**Calculated degree of spin polarisation near the Fermi level, band gap, net spin moment per atom and volume per atom: crystals of space group Fm-3m**

The table lists degree of spin polarisation near the Fermi level, band gap, net spin moment per atom and volume per atom for 9 crystals of space group Fm-3m, calculated with PBE in Quantum ESPRESSO 7.5.

```
crystal	degree of spin polarisation (%)	band gap (eV)	net moment per atom (μB)	volume per atom (Å³)
Mn6CoIrN2	6	0.00	0.95	10.6
Y2TiAlO6	56	0.00	0.07	11.0
FeNi6Pt	70	0.00	0.87	11.7
Ni3Pd	75	0.00	0.57	12.2
Cd2CoTeO6	92	0.00	0.32	12.3
Cs2TiAgF6	97	0.00	0.10	18.6
CoGe2TeO6	98	0.00	0.30	12.3
Ba2CdOsO6	99	0.00	0.20	14.9
Ba2CoMoO6	100	0.00	0.30	13.4
```

Volume per atom: maximum 18.6 Å³ (Cs2TiAgF6), minimum 10.6 Å³ (Mn6CoIrN2). As a tendency, degree of spin polarisation near the Fermi level is higher in crystals whose volume per atom is larger. Against the tendency: volume per atom 18.6 Å³ for Cs2TiAgF6 and 13.4 Å³ for Ba2CoMoO6, degree of spin polarisation near the Fermi level 97 % and 100 %. The degree of spin polarisation near the Fermi level of Cs2TiAgF6 is thus lower despite its larger volume per atom. Measured volumes are usually slightly smaller than those from PBE, so the densities here are likely slightly too low.